For this numerical experiment the minimum direct gaps of 9 crystals that contain sulfur were calculated with optB88-vdW, using Quantum ESPRESSO 7.5, and the results are collected in the following table. As a preliminary step, the crystal structures had been relaxed with r2SCAN+D3(BJ), and these structures were then used unchanged. The mean atomic mass is included for comparison. It follows from the formula and is not an outcome of the calculations.

```
crystal           minimum direct gap (eV)  mean atomic mass (u)
Bi2Te2S (R-3m)                       0.35                 141.0
Sb2Te2S (Cm)                         0.54                 106.2
SnSeS (P6_3mc)                       1.00                  76.6
HfSnS4 (P-3m1)                       1.65                  70.9
MoSeS (R3m)                          1.57                  69.0
ZrSeS (P6_3mc)                       1.21                  67.4
Zr3Se2S4 (P-1)                       1.16                  62.2
SnS2 (CdI2 type)                     1.81                  60.9
ZrS2 (CdI2 type)                     1.47                  51.8
```

- The minimum direct gap and the mean atomic mass broadly move in opposite directions, so that crystals whose minimum direct gap is larger usually have a lower mean atomic mass.
- One pair that departs from this trend is HfSnS4 and Zr3Se2S4. Although the minimum direct gap of HfSnS4 is larger (1.65 eV compared with 1.16 eV), its mean atomic mass of 70.9 u is higher than the 62.2 u found for Zr3Se2S4.
- If only the 3 crystals that contain tin are considered, the average minimum direct gap is 1.49 eV, whereas the other crystals give an average of 1.05 eV.